So far I have finished 9 films that contain silicon. The table shows their mean nearest-neighbour distance and work function, all calculated with r2SCAN in the unnamed plane-wave code.

```
crystal,crystal structure,film,mean nearest-neighbour distance (Å),work function (eV)
Si4C(010),C2/m,7.0 Å,1.982,4.7
CoNiSi2(010),–,"12 Å, Co at the surface",2.235,4.2
CoNi2PtSi4(010),–,"12 Å, Pt at the surface",2.283,4.6
Co2NiSi6(100),I4/mmm,7.5 Å,2.292,5.1
VNi4Si2Ge(100),–,"9 Å, V at the surface",2.316,4.1
TiTaSi4(100),Amm2,7.1 Å,2.459,4.8
IrRuSi2(110),P4/mmm,14.8 Å,2.463,4.9
WMoSi3Ge(010),Amm2,9.2 Å,2.530,4.3
NbSiAs(100),P4/nmm,10.4 Å,2.578,4.5
```

I looked for a trend between mean nearest-neighbour distance and work function but found none that is clear in these data. Of the crystals in the table, NbSiAs(100) has the largest mean nearest-neighbour distance (2.578 Å) and Si4C(010) the smallest mean nearest-neighbour distance (1.982 Å).